The table reports outward shift of the neighbours, maximum shift of a host atom, gap between filled and empty levels and defect formation energy for 10 point defects in crystals that contain zinc. These values were not measured but calculated, with PBEsol in Quantum ESPRESSO.

| crystal | crystal structure | defect | mean outward shift of neighbours (Å) | max. shift of a host atom (Å) | gap between filled and empty levels (eV) | defect formation energy (eV) |
|---|---|---|---|---|---|---|
| NaZnAs | P4/nmm | Na-on-As antisite, +2.25% biaxial strain in the (001) plane, cell of 24 atoms | -0.1 | 0.521 | 0.00 | 2.62 |
| ZnCd5O6 | P-3m1 | O vacancy (site 1 of 3), cell of 35 atoms | -0.1 | 0.058 | 0.00 | 2.90 |
| ZnGeN2 | P3m1 | Zn-on-Ge antisite, cell of 36 atoms | 0.1 | 0.123 | 0.00 | 0.41 |
| Zn2Co3O8 | P6_3mc | Co vacancy, cell of 25 atoms | 0.2 | 0.269 | 0.00 | 6.43 |
| Zn4HgSe2S3 | R3m | Se-on-S antisite (site 3 of 3), cell of 30 atoms | 0.1 | 0.097 | 0.21 | 0.28 |
| MgZn2CdO4 | P3m1 | Mg-on-Zn antisite (site 2 of 2), cell of 32 atoms | 0.0 | 0.025 | 0.52 | -2.45 |
| ZnCd5Se3S3 | P3m1 | S-on-Se antisite (site 3 of 3), cell of 36 atoms | -0.1 | 0.097 | 0.61 | -0.21 |
| ZnCd2Te3 | I-4m2 | Te-on-Zn antisite, cell of 30 atoms | 0.3 | 0.495 | 0.83 | 2.12 |
| Zn3CdSeS3 | P3m1 | Se vacancy, cell of 31 atoms | -0.3 | 0.551 | 1.47 | 1.23 |
| MgZnO2 | P-4m2 | Zn-on-Mg antisite, cell of 32 atoms | 0.0 | 0.017 | 1.73 | 2.37 |

A clear correlation between outward shift of the neighbours and gap between filled and empty levels is not found in the present data. A mean outward shift of the neighbours of -0.1 Å is obtained for the 3 crystals that contain sulfur, and one of 0.1 Å for the rest. Values of the outward shift of the neighbours range from -0.3 Å for the Se vacancy in Zn3CdSeS3 to 0.3 Å for the Te-on-Zn antisite in ZnCd2Te3.

Neutral defects are assumed throughout, and atoms added or removed are taken from or given to the pure elements.